**Films that contain indium: ionisation energy and minimum direct gap**

This entry collects ionisation energy and minimum direct gap of 7 films that contain indium. We calculated everything with PBE+D3, using CP2K. The crystal structures were relaxed beforehand with PBEsol.

```
crystal	crystal structure	film	ionisation energy (eV)	minimum direct gap (eV)
AlInCdO4(11-20)	R3m	5.0 Å	5.7	1.1
InAlN2(11-20)	P3m1	9.9 Å	5.3	1.1
InCuSe2(110)	I-42d	4.1 Å	5.2	1.3
GaIn4As2P3(11-20)	R3m	8.3 Å	5.1	1.2
GaIn4As3P2(11-20)	R3m	6.3 Å	5.0	0.7
Ga4InSb5(11-20)	R3m	8.8 Å	4.5	1.0
AlInCu2O4(11-20)	P-3m1	4.6 Å	4.4	0.3
```

The ionisation energy runs from 4.4 eV for AlInCu2O4(11-20) up to 5.7 eV for AlInCdO4(11-20). There is a general tendency for a higher ionisation energy to come with a larger minimum direct gap. Compare AlInCdO4(11-20) with InCuSe2(110): ionisation energy is 5.7 eV and 5.2 eV, minimum direct gap is 1.1 eV and 1.3 eV. So AlInCdO4(11-20) has the higher ionisation energy but the smaller minimum direct gap.